This table holds calculated band gap and mean nearest-neighbour distance for 17 crystals of space group P-3m1 that contain oxygen. The method is PBE, the program Quantum ESPRESSO.

| crystal | band gap (eV) | mean nearest-neighbour distance (Å) |
|---|---|---|
| YScAl2O6 | 3.830 | 1.94 |
| Sr2Li2Mg2O5 | 3.292 | 2.23 |
| CsK2ScV2O8 | 3.095 | 2.00 |
| Sr4Nb2O9 | 3.044 | 2.13 |
| K3LiCr2O8 | 2.877 | 1.93 |
| Nb2Pb4O9 | 2.443 | 2.13 |
| Li2ScInO4 | 2.378 | 1.88 |
| AlGa2InO6 | 2.024 | 1.98 |
| NaLiTa2O4 | 1.629 | 2.17 |
| NaAu3O2 | 1.328 | 2.31 |
| K3Cr2CuO8 | 1.173 | 1.93 |
| ScGa3Cu4O8 | 0.799 | 1.91 |
| ScInAg2O4 | 0.798 | 2.11 |
| AlAu2PbO4 | 0.000 | 2.07 |
| MgAu2SiO4 | 0.000 | 1.97 |
| Zr2NbO6 | 0.000 | 2.18 |
| NaLiTi4O6 | 0.000 | 2.12 |

At 2.31 Å, the mean nearest-neighbour distance of NaAu3O2 is the largest in the table. At 1.88 Å, that of Li2ScInO4 is the smallest. No clear link between mean nearest-neighbour distance and band gap appears in these data. NaLiTa2O4 and Zr2NbO6 have nearly the same mean nearest-neighbour distance, 2.17 Å and 2.18 Å, but clearly different band gaps, 1.629 eV and 0.000 eV.